### Computed lattice parameter b, density and volume per atom of crystals of space group Pm that contain nitrogen

The table below lists 16 crystals of space group Pm that contain nitrogen with their lattice parameter b, density and volume per atom. All of these values come from PET-OMAD-S+D3(BJ) calculations run in UPET.

\begin{tabular}{lrrr}
\hline
crystal & b (Å) & density (g/cm³) & volume per atom (Å³) \\
\hline
Hf5GeN8 & 3.448 & 8.64 & 14.8 \\
HfSiGeN4 & 3.128 & 6.48 & 12.3 \\
AlGaIn4N6 & 3.371 & 6.47 & 13.7 \\
AlGaIn2N4 & 3.294 & 6.20 & 12.8 \\
AlGa6InN8 & 3.193 & 6.05 & 11.5 \\
Ge5SnN8 & 3.122 & 5.53 & 12.7 \\
ScAl3In4N8 & 3.332 & 5.52 & 13.1 \\
Si2Ge3SnN8 & 3.063 & 4.93 & 12.1 \\
Si5PbN8 & 2.988 & 4.88 & 11.2 \\
ZrSiGeN4 & 3.137 & 4.80 & 12.2 \\
Si2GeN4 & 2.957 & 4.01 & 10.9 \\
Si5SnN8 & 2.979 & 3.96 & 11.1 \\
Al7GaN8 & 3.105 & 3.70 & 10.4 \\
Si5GeN8 & 2.929 & 3.62 & 10.6 \\
ZrSi5N8 & 2.981 & 3.61 & 11.3 \\
Al7BN8 & 3.040 & 3.33 & 9.7 \\
\hline
\end{tabular}

If you sort by lattice parameter b, the volume per atom tends to climb along with it. It is a tendency, not a strict rule. Al7GaN8 and ZrSi5N8 go against the trend. Al7GaN8 has the larger lattice parameter b of the two (3.105 Å versus 2.981 Å), but its volume per atom of 10.4 Å³ is smaller than the 11.3 Å³ we get for ZrSi5N8. If you scan the lattice parameter b column, the top value belongs to Hf5GeN8 with 3.448 Å and the bottom value to Si5GeN8 with 2.929 Å. Going down a group gives a clean trend here: Si5GeN8 2.929 Å, Si5SnN8 2.979 Å, Si5PbN8 2.988 Å. The lattice parameter b goes up each time. Group the crystals into those that contain indium, 4 of them, and the others. The mean lattice parameter b is 3.297 Å for the first group and 3.073 Å for the second.

Keep in mind that a calculation of this kind cannot show whether each of these crystals can actually be made. Some of them exist only on paper.